Using UPET and PET-MAD-S 1.6, I worked out the maximum zone-centre phonon frequency without LO shift, minimum optical phonon frequency and shear modulus of 17 crystals of space group C2/m. The results are gathered in the table. I include the mean atomic mass for reference. It depends only on the formula.

```
crystal    max. phonon at Γ, no LO shift (cm⁻¹)  min. optical phonon at Γ (cm⁻¹)  mean atomic mass (u)  shear modulus (GPa)
NaAg4I5                                  144.84                             30.9                   109                10.90
HfW2SnTe8                                195.53                           -136.2                   140                15.65
Nb3Mo4                                   211.03                             91.1                    95                63.96
W6Mo                                     213.58                             88.3                   171               120.91
Pb3SeS2                                  217.78                             22.9                   127                25.56
NbVGa6                                   251.17                             92.7                    70                75.97
Ti2W3                                    259.95                            106.8                   129                70.09
Li3Zn2Bi2                                280.54                             25.9                    81                13.30
TiZnTl2S4                                317.58                            -40.9                    81                17.23
AlGaSe3                                  330.89                            -50.2                    67                33.15
Sr3PbF8                                  334.18                             63.3                    52                33.09
VWSi4                                    451.90                            206.9                    58               169.56
NbMo3N4                                  559.64                           -179.0                    55               169.51
Sc2AlInN4                                688.90                            167.8                    36               137.96
Hf2TiNbC4                                702.05                            135.6                    68               178.26
BaW2O6                                   765.05                             83.6                    67                41.87
ZnH8Br2N4                               3376.67                             47.0                    19                13.29
```

If I sort the table by maximum zone-centre phonon frequency without LO shift, ZnH8Br2N4 comes out on top at 3376.67 cm⁻¹ and NaAg4I5 at the bottom at 144.84 cm⁻¹. Crystals with a higher maximum zone-centre phonon frequency without LO shift mostly turn out to have a lower mean atomic mass. The rule does not hold for Hf2TiNbC4 compared with Sr3PbF8. Its maximum zone-centre phonon frequency without LO shift is higher (702.05 cm⁻¹ versus 334.18 cm⁻¹), but its mean atomic mass is higher (68 u versus 52 u). Splitting the table in two, I get a mean maximum zone-centre phonon frequency without LO shift of 1541.74 cm⁻¹ for the 3 crystals that contain nitrogen and of 334.00 cm⁻¹ for the rest. In the phonon table, a negative frequency marks an imaginary one, and it tells me that the structure is not stable in this form. Calculations like these cannot tell us whether all of these crystals can actually be made, and some of them exist only on paper.